For 15 crystals that contain yttrium, the effective hole mass and volume per atom were calculated with r2SCAN, using the unnamed code, and are collected in the following table.

```
crystal             hole mass (mₑ)  volume per atom (Å³)
YSc4AlN6 (C2/m)              0.393                  11.5
Lu2YAlN4 (R3m)               0.393                  12.4
YSc3Al2N6 (C2)               0.415                  11.0
Y2ScAlN4 (R3m)               0.425                  12.2
YSc2Al2GaN6 (C2)             0.472                  10.7
YGaCO (P6_3mc)               0.472                  13.7
NaYSeS (Cm)                  0.574                  24.1
YGaBN3 (P3m1)                0.603                  11.6
YAlInN3 (P-3m1)              0.674                  11.8
La2YSc3O9 (P4/mmm)           0.745                  13.1
Y2Al2GaInN6 (P1)             1.472                  13.5
Y3GaN4 (P-43m)               1.482                  16.4
YV2AlO8 (I-4)                1.738                  10.5
YGaO3 (R3c)                  2.213                  11.2
YB3O6 (Ibam)                 2.275                   9.8
```

When the crystals are compared by effective hole mass and by volume per atom, no clear connection between the two is found.